# Defect formation energy, maximum shift of a host atom and gap between filled and empty levels of oxygen vacancies

Here we collect 10 oxygen vacancies. For each, the defect formation energy, maximum shift of a host atom and gap between filled and empty levels were calculated with PBEsol, using the unnamed code.

| crystal | crystal structure | defect | defect formation energy (eV) | max. shift of a host atom (Å) | gap between filled and empty levels (eV) |
|---|---|---|---|---|---|
| Si6GeSnO16 | C2 | O vacancy (site 2 of 8), cell of 23 atoms | 5.01 | 0.93 | 3.586 |
| GaCuO2 | Pna2_1 | O vacancy (site 2 of 2), cell of 31 atoms | 2.74 | 0.84 | 0.416 |
| In2O3 | R3m | O vacancy (site 2 of 3), cell of 34 atoms | 3.09 | 0.83 | 0.830 |
| In2SiGeO7 | Cm | O vacancy (site 2 of 5), cell of 32 atoms | 3.44 | 0.72 | 2.183 |
| Hf2GeSnO8 | Immm | O vacancy (next to 2 Hf and 1 Sn), cell of 35 atoms | 4.53 | 0.57 | 1.701 |
| Mg2Zn5O7 | R3m | O vacancy (site 3 of 7), cell of 41 atoms | 3.79 | 0.30 | 1.260 |
| Na3InP2O8 | C2/m | O vacancy (site 1 of 3), cell of 41 atoms | 4.46 | 0.25 | 3.045 |
| TaNbO5 | Pm | O vacancy (next to 1 Nb and 2 Ta), cell of 27 atoms | 5.81 | 0.17 | 0.049 |
| HfTiO4 | P2_1 | O vacancy (site 4 of 4), cell of 23 atoms | 5.22 | 0.12 | 0.605 |
| LaLuY2O6 | P3m1 | O vacancy (next to 3 La, 6 O and 3 Y), cell of 29 atoms | 6.43 | 0.07 | 1.008 |

The O vacancy in Si6GeSnO16 has the largest maximum shift of a host atom of the table, 0.93 Å. At the other end is the O vacancy in LaLuY2O6, with 0.07 Å. Crystals with a larger maximum shift of a host atom mostly have a lower defect formation energy, although this is a tendency rather than a strict rule. Not every pair follows this. Although the O vacancy in Si6GeSnO16 has a larger maximum shift of a host atom than the O vacancy in In2SiGeO7 (0.93 Å against 0.72 Å), its defect formation energy is higher (5.01 eV against 3.44 eV).

For these energies, the defects are neutral and the pure elements serve as the source and sink of atoms.